# Computed density of states near the Fermi level and Fermi velocity of crystals of two elements

For 9 crystals of two elements, the density of states near the Fermi level and Fermi velocity were calculated with LDA, using VASP 6.6.1, and are given in the following table. The geometries on which these values rest were obtained by relaxation with r2SCAN. Unlike the other columns, the mean atomic mass is obtained from the formula and not from calculation.

```
crystal,DOS within 0.2 eV of the Fermi level (states/eV per atom),mean atomic mass (u),mean Fermi velocity (×10⁵ m/s)
TiPd (Pmma),1.233,77,2.8
CuO (P4_2/mmc),0.565,40,2.9
MoN (WC type),0.549,55,6.2
WMo (Imma),0.540,140,7.2
NaHg (R-3m),0.431,112,9.4
Al2Pt (antifluorite),0.396,83,9.9
IrSi2 (fluorite),0.346,83,8.0
Ga2Au (antifluorite),0.315,112,11.2
NiSi2 (fluorite),0.296,38,6.8
```

The Fermi velocity ranges from 2.8 ×10⁵ m/s for TiPd to 11.2 ×10⁵ m/s for Ga2Au. The density of states near the Fermi level and the Fermi velocity tend to move in opposite directions across the table. An exception is NaHg compared with NiSi2. Although NaHg has the higher density of states near the Fermi level, 0.431 states/eV per atom against 0.296 states/eV per atom, its Fermi velocity of 9.4 ×10⁵ m/s is higher than the 6.8 ×10⁵ m/s of NiSi2.